We calculated the densities of states at the Fermi level of 8 crystals that contain nitrogen with r2SCAN+rVV10, using VASP 6.6.1. The table collects the results. The geometries come from an earlier relaxation with PBE, not from the method used for the values. The column with the mean atomic mass needs no calculation. The formula fixes it.

```
crystal	mean atomic mass (u)	DOS at the Fermi level (states/eV per atom)
TaMoCN (P3m1)	75.73	0.23
Zr3HfN4 (P4/mmm)	63.52	0.30
TaWCN (P3m1)	97.70	0.18
Ga2PN (P3m1)	46.11	0.08
TaV2MoCN3 (P3m1)	54.10	0.25
TaV2WCN3 (P3m1)	65.09	0.20
Al3Sb2N (P3m1)	56.41	0.16
TaV2RuCN3 (P3m1)	54.74	0.54
```

In this table the density of states at the Fermi level and the mean atomic mass show no clear relation.